**Crystals of space group C2/m: longitudinal speed of sound, Young's modulus, Poisson's ratio and density**

Calculations with MACE-MPA-0 in MACE supply the longitudinal speed of sound, Young's modulus, Poisson's ratio and density of 9 crystals of space group C2/m, which the following table sets side by side.

| crystal | longitudinal speed of sound (km/s) | Young's modulus (GPa) | Poisson's ratio | density (g/cm³) |
|---|---|---|---|---|
| Mg4ZrSiO8 | 8.12 | 190 | 0.2787 | 3.667 |
| Mg4ZnO5 | 8.30 | 246 | 0.2306 | 4.137 |
| Ga4SnO8 | 6.27 | 162 | 0.3023 | 5.581 |
| Al2GaAg3O6 | 6.10 | 168 | 0.3135 | 6.348 |
| Nb3Mo4 | 6.31 | 230 | 0.3538 | 9.458 |
| GaInAu2O4 | 4.15 | 104 | 0.3449 | 9.493 |
| CoNiRu | 6.06 | 275 | 0.2986 | 10.048 |
| Ti2Ta4N3 | 5.90 | 291 | 0.3238 | 12.107 |
| Ta2Mo3 | 5.70 | 263 | 0.3490 | 12.931 |

Sort the crystals by longitudinal speed of sound, and their densities mostly run the other way. With a longitudinal speed of sound of 5.90 km/s, Ti2Ta4N3 outranks GaInAu2O4 at 4.15 km/s. Its density, however, comes out higher: 12.107 g/cm³ for Ti2Ta4N3 against 9.493 g/cm³ for GaInAu2O4. The highest longitudinal speed of sound belongs to Mg4ZnO5 (8.30 km/s) and the lowest to GaInAu2O4 (4.15 km/s). Ga4SnO8 and Nb3Mo4 have nearly the same longitudinal speed of sound, 6.27 km/s and 6.31 km/s, but clearly different densities, 5.581 g/cm³ and 9.458 g/cm³. Split the table in two: 3 crystals contain gallium and average a longitudinal speed of sound of 5.51 km/s, and the remaining ones average 6.73 km/s.